### Computed longitudinal speed of sound, mean nearest-neighbour distance, Debye temperature and Poisson's ratio for a set of crystals that contain zinc

The table contains 17 crystals that contain zinc. For each crystal it shows the longitudinal speed of sound, mean nearest-neighbour distance, Debye temperature and Poisson's ratio, calculated with PET-OMat-S in UPET.

```
crystal,structure,longitudinal speed of sound (km/s),mean nearest-neighbour distance (Å),elastic Debye temperature (K),Poisson's ratio
Zn2CdHgTe2Se2,Pm,3.322,2.5847,186.16,0.31
ZnHgTeSe,Pmm2,3.176,2.6216,176.71,0.32
MgZnCd2Te3Se,Pmm2,3.436,2.6859,184.38,0.32
Zn2InCuS4,I-42m,4.975,2.3540,317.04,0.31
ZnCdSeS,Pmm2,4.177,2.4653,246.58,0.32
ZnFeCo2,P4/mmm,5.593,2.4509,436.85,0.30
LaZnCo2Ni2,Ama2,4.680,2.5333,322.46,0.33
ZnSnAsP,Cc,4.578,2.4621,297.16,0.26
Zn3SiGe2C3S3,P31c,6.688,2.0740,526.38,0.23
Mn2ZnCd3O6,Cm,4.878,2.0945,282.96,0.39
ZnGaInTe4,I-4,2.996,2.7077,177.41,0.25
ZnCdO2,R3m,4.845,2.0486,298.67,0.37
ZnNi,P4/mmm,5.175,2.5179,386.98,0.32
Zn2Cd4Se3S3,P3m1,3.942,2.5126,220.32,0.34
Ti3Zn,Pmm2,4.979,2.7927,272.75,0.40
Mn3ZnF8,P-42m,5.108,2.0975,315.24,0.39
Zn2Re2O7,Fd-3m,5.501,2.0079,417.59,0.31
```

When the crystals are compared by Debye temperature, those with a higher Debye temperature mostly have a smaller mean nearest-neighbour distance. The tendency does not hold for ZnNi and Mn2ZnCd3O6. For ZnNi, the Debye temperature is 386.98 K and the mean nearest-neighbour distance is 2.5179 Å. For Mn2ZnCd3O6, they are 282.96 K and 2.0945 Å. So ZnNi has the higher Debye temperature but the larger mean nearest-neighbour distance. Of all crystals in the table, Ti3Zn has the largest mean nearest-neighbour distance and Zn2Re2O7 the smallest.